This memo covers 14 germanium-doped crystals. For each one the table gives change in volume per atom, distance to the site's neighbours and substitution energy, as calculated with PET-OMAD-S in UPET.

| crystal | crystal structure | defect | change in volume (%) | mean distance to neighbours (Å) | substitution energy (eV) |
|---|---|---|---|---|---|
| AlRu | CsCl type | Ge-doped, cell of 32 atoms | -0.01 | 2.55 | 0.238 |
| Nb5Si3 | P6_3/mcm | Ge-doped, cell of 32 atoms | 0.30 | 2.78 | 0.398 |
| RuBiO3 | R3c | Ge-doped, cell of 30 atoms | -1.29 | 2.21 | 0.436 |
| KBi2 | cubic Laves | Ge-doped, cell of 24 atoms | -1.25 | 3.22 | 0.617 |
| Ta4As3P | C2 | Ge-doped, cell of 32 atoms | 0.10 | 2.60 | 0.652 |
| WMoSi4 | P2_1/m | Ge-doped, cell of 24 atoms | 0.72 | 2.64 | 0.684 |
| TaNbAsP | Imm2 | Ge-doped, cell of 36 atoms | 0.07 | 2.60 | 0.699 |
| CsBi2 | cubic Laves | Ge-doped, cell of 24 atoms | -1.76 | 3.24 | 0.810 |
| GaAs | zinc blende | Ge-doped, cell of 32 atoms | 0.25 | 2.41 | 0.963 |
| In8As5N3 | I-4m2 | Ge-doped, cell of 32 atoms | -0.09 | 2.60 | 0.987 |
| Al4PN3 | P3m1 | Ge-doped, cell of 32 atoms | 0.18 | 2.39 | 1.258 |
| AlIr | CsCl type | Ge-doped, cell of 32 atoms | 0.39 | 2.58 | 1.924 |
| TiO2 | P4_2/mnm | Ge-doped, cell of 24 atoms | -1.00 | 1.91 | 4.340 |
| Al3InO6 | R3 | Ge-doped, cell of 40 atoms | 0.65 | 1.92 | 4.649 |

Knowing the substitution energy of a crystal here tells you little about its change in volume per atom. For change in volume per atom, the mean is -1.43 % across the 3 crystals that contain bismuth and 0.14 % across the others.